Lattice parameter a, density of states near the Fermi level, density and lattice parameter b of crystals of space group C222 that contain germanium

Below are 7 crystals of space group C222 that contain germanium with their lattice parameter a, density of states near the Fermi level, density and lattice parameter b. We computed them with r2SCAN+SOC, using the unnamed code.

| crystal | a (Å) | DOS within 0.2 eV of the Fermi level (states/eV per atom) | density (g/cm³) | b (Å) |
|---|---|---|---|---|
| Zr2TaGe6 | 5.07 | 0.286 | 8.52 | 8.83 |
| TaNb2Ge6 | 4.97 | 0.365 | 9.19 | 8.62 |
| Ti2NbGe6 | 4.94 | 0.329 | 7.25 | 8.54 |
| Ti2TaGe6 | 4.93 | 0.316 | 8.31 | 8.52 |
| TaW2Ge6 | 4.90 | 0.324 | 11.81 | 8.42 |
| TaV2Ge6 | 4.87 | 0.472 | 8.84 | 8.38 |
| Ti2VGe6 | 4.86 | 0.375 | 7.02 | 8.45 |

Of all crystals here, Zr2TaGe6 has the largest lattice parameter b (8.83 Å) and TaV2Ge6 the smallest lattice parameter b (8.38 Å). In most cases, the crystal with the larger lattice parameter a also has the larger lattice parameter b. TaW2Ge6 and Ti2VGe6 break the trend. With 4.90 Å, the lattice parameter a of TaW2Ge6 is larger than the 4.86 Å of Ti2VGe6. The lattice parameter b of TaW2Ge6 is smaller, though: 8.42 Å against 8.45 Å. Replacing one element by the next in its group does not move the lattice parameter b in one direction (Ti2VGe6 8.45 Å, Ti2NbGe6 8.54 Å, Ti2TaGe6 8.52 Å).